For 7 sheets that contain niobium, density of states near the Fermi level and layer spacing were calculated with rev-vdW-DF2 in CP2K 2026.2 and are tabulated below.

| crystal | form | DOS within 0.2 eV of the Fermi level (states/eV per atom) | layer spacing (Å) |
|---|---|---|---|
| NbSe2 | turned 180°, Se over Se | 0.923 | 6.9379 |
| NbWTe2S2 | 2 layers | 0.749 | 6.4564 |
| TaNbSe2S2 | 2 layers | 0.701 | 6.2992 |
| NbS2 | 5 layers | 0.892 | 6.0597 |
| Nb3MoS8 | 2 layers | 0.546 | 6.0505 |
| NbWS4 | 2 layers | 0.466 | 6.0398 |
| NbSnS4 | 2 layers | 0.415 | 5.7077 |

Crystals whose density of states near the Fermi level is higher tend to have a larger layer spacing as well. An exception: NbS2 has the higher density of states near the Fermi level (0.892 states/eV per atom against 0.749 states/eV per atom for NbWTe2S2) but a smaller layer spacing (6.0597 Å against 6.4564 Å). Values of density of states near the Fermi level run from 0.415 states/eV per atom (NbSnS4) up to 0.923 states/eV per atom (NbSe2).